Here are 8 crystals of three elements, with their formation energy, minimum optical phonon frequency and maximum zone-centre phonon frequency without LO shift as calculated with PBE using GPAW. Of all the numbers in the table, only the mean atomic mass is fixed by the formula instead of calculated.

| crystal | formation energy (eV/atom) | min. optical phonon at Γ (cm⁻¹) | max. phonon at Γ, no LO shift (cm⁻¹) | mean atomic mass (u) |
|---|---|---|---|---|
| CdNi3C (Pm-3m) | −0.01 | 124.24 | 514.6 | 60.10 |
| Al3Sb2As (I-4m2) | −0.25 | 62.78 | 342.3 | 66.56 |
| Mg2AsCl (P3m1) | −1.03 | 62.49 | 326.5 | 39.75 |
| ZrSnO4 (P-4m2) | −2.45 | 52.09 | 636.8 | 45.66 |
| Mg2CuGe (F-43m) | 0.07 | 47.88 | 265.3 | 46.20 |
| Li2BrCl (P4/mmm) | −1.72 | 27.04 | 251.9 | 32.31 |
| YAu2P2 (I4/mmm) | −0.44 | −48.03 | 313.8 | 108.96 |
| Ge2SeS (Pmmn) | −0.22 | −114.93 | 249.2 | 64.07 |

By and large, the higher the maximum zone-centre phonon frequency without LO shift, the higher the minimum optical phonon frequency. ZrSnO4 and Al3Sb2As go against this tendency. ZrSnO4 has the higher maximum zone-centre phonon frequency without LO shift (636.8 cm⁻¹ against 342.3 cm⁻¹), yet its minimum optical phonon frequency is lower than that of Al3Sb2As: 52.09 cm⁻¹ compared with 62.78 cm⁻¹. Li2BrCl and Ge2SeS have nearly the same maximum zone-centre phonon frequency without LO shift, 251.9 cm⁻¹ and 249.2 cm⁻¹, but clearly different minimum optical phonon frequencies: 27.04 cm⁻¹ and −114.93 cm⁻¹.

Among the phonon frequencies listed, negative values mark imaginary frequencies, and those indicate that the structure is not stable in its present form.